The 14 crystals of space group R3 in the table are listed with their elastic constant C13, elastic constant C12 and Debye temperature. These were obtained from calculations with r2SCAN in the unnamed code. Mean atomic masses are obtained from the formulas, independently of any calculation.

| crystal | C13 (GPa) | mean atomic mass (u) | C12 (GPa) | elastic Debye temperature (K) |
|---|---|---|---|---|
| Cd6Se5S | 38.2 | 92 | 45 | 184.83 |
| ScFeBi2O6 | 39.6 | 61 | 107 | 315.68 |
| Co4SiGe3 | 115.8 | 60 | 130 | 487.30 |
| Co3IrSi4 | 173.1 | 60 | 173 | 520.62 |
| TaNbAg2O6 | 118.6 | 59 | 131 | 343.07 |
| LuScAlBiO6 | 100.4 | 55 | 151 | 453.32 |
| MgZnSn2O6 | 92.1 | 42 | 142 | 494.85 |
| Ga3InO6 | 125.5 | 42 | 178 | 556.63 |
| ScAlGaInO6 | 127.1 | 35 | 168 | 633.47 |
| MgZnGe2O6 | 91.9 | 33 | 155 | 617.21 |
| Sc2AlGaO6 | 109.5 | 28 | 180 | 693.52 |
| Si13C | 45.5 | 27 | 55 | 701.05 |
| ScAl2GaO6 | 123.2 | 26 | 174 | 771.31 |
| MgZnSi2O6 | 86.5 | 24 | 160 | 789.78 |

The Debye temperature ranges from 184.83 K for Cd6Se5S to 789.78 K for MgZnSi2O6. Crystals with a higher mean atomic mass mostly have a lower Debye temperature. An exception: Co3IrSi4, with a higher mean atomic mass than LuScAlBiO6 (60 u against 55 u), has a Debye temperature of 520.62 K, which is higher than the 453.32 K of LuScAlBiO6. Mean Debye temperature: 663.73 K for the 4 crystals that contain gallium, 490.77 K for the rest.